### Computed density, band gap and formation energy across crystals that contain oxygen

Listed are 16 crystals that contain oxygen together with their density, band gap and formation energy. The numbers come from calculations with r2SCAN, run in the unnamed code.

```
crystal	density (g/cm³)	band gap (eV)	formation energy (eV/atom)
InCuO (P-42m)	6.3	0.00	-0.4561
CaPdS2O (Cmcm)	4.3	0.00	-1.0531
Li5In3O4 (P2)	3.9	0.00	-1.4089
CrMoO6 (Cmmm)	3.7	0.00	-1.5956
Ba2TlRuO6 (Fm-3m)	7.7	0.26	-1.9118
NbWO4 (P-42_1m)	8.2	0.00	-2.4071
K2TiMoO6 (Amm2)	4.1	1.12	-2.5049
LuMg2TaO6 (P4/mmm)	6.2	0.47	-2.5504
V3WO8 (C2/m)	6.2	0.00	-2.5646
MgBe3O4 (I-42m)	3.0	6.70	-2.8434
HfTiSiGeO8 (Pm)	6.3	2.30	-2.8521
LaTiNO2 (Pmma)	6.3	1.14	-2.9688
BaMgTi2O6 (R3m)	4.7	3.00	-3.1401
HfTi2O5 (Cm)	6.3	0.00	-3.2694
Ba3ZrTi2O9 (Amm2)	6.1	2.55	-3.4611
Sr2HfTiO6 (I4/m)	6.5	3.18	-3.5435
```

As a rough rule in this set, the larger the band gap, the lower the formation energy, with some pairs breaking the pattern. The trend does not hold for K2TiMoO6 compared with HfTi2O5. Although K2TiMoO6 has the larger band gap, 1.12 eV against 0.00 eV, its formation energy of -2.5049 eV/atom is higher than the -3.2694 eV/atom of HfTi2O5. For the 3 entries that contain magnesium, the band gap averages 3.39 eV. For all other entries the average is 0.81 eV.